The table below lists the lattice parameter a, band gap and density of 6 crystals of space group P4_2/nmc. All values were calculated with LDA using ABINIT 10.8.3.

```
crystal   a (Å)  band gap (eV)  density (g/cm³)
ZrSe2    4.5594            0.3              6.1
ZrS2     4.3398            0.6              4.4
ZrO2     3.5561            4.0              6.3
SnO2     3.5320            1.1              7.5
HfO2     3.5108            4.6             11.2
TiO2     3.3340            2.4              4.8
```

A tendency is seen for the lattice parameter a to decrease as the band gap increases: crystals with a larger band gap mostly show a smaller lattice parameter a. Comparison of ZrO2 with SnO2 shows a departure from this pattern. The band gap of ZrO2 is larger (4.0 eV compared with 1.1 eV), whereas its lattice parameter a is larger (3.5561 Å compared with 3.5320 Å). The 3 crystals that contain zirconium have a mean lattice parameter a of 4.1518 Å, while the mean for the remaining crystals is 3.4589 Å. It is known that LDA usually gives band gaps smaller than those found by measurement. It is known that LDA usually underestimates volumes slightly. The densities are correspondingly slightly too high.